Density of states near the Fermi level and work function in a set of films that contain carbon

For this report, the density of states near the Fermi level and work function of 7 films that contain carbon were calculated with PW91 using SIESTA, and the results are collected in the following table. For the structures, I used geometries that had been relaxed earlier with PBE.

| crystal | crystal structure | film | DOS within 0.2 eV of the Fermi level (states/eV per atom) | work function (eV) |
|---|---|---|---|---|
| SiGe4C3(11-20) | P3m1 | 8.4 Å | 0.28 | 4.5 |
| Hf5NbC6(010) | C2/m | 9.8 Å | 0.34 | 2.9 |
| Ti2CN(110) | P4/mmm | 10.7 Å | 0.32 | 3.4 |
| Si2GeC(11-20) | R3m | 7.1 Å | 0.20 | 4.6 |
| ZrTiC2(110) | P4/mmm | 20.5 Å | 0.14 | 3.9 |
| Si2Ge3C3(11-20) | P3m1 | 8.2 Å | 0.25 | 4.6 |
| Zr4TiC5(100) | C2/m | 14.2 Å | 0.35 | 2.9 |

At 0.35 states/eV per atom, the density of states near the Fermi level of Zr4TiC5(100) is the highest in the table, whereas ZrTiC2(110) has the lowest density of states near the Fermi level, with 0.14 states/eV per atom. Crystals with a higher density of states near the Fermi level tend to have a smaller work function, although this is a general tendency and not a strict rule. Not all crystals fit this pattern, as the case of Si2Ge3C3(11-20) and ZrTiC2(110) shows: the density of states near the Fermi level of Si2Ge3C3(11-20) is higher (0.25 states/eV per atom against 0.14 states/eV per atom), while its work function is larger (4.6 eV against 3.9 eV).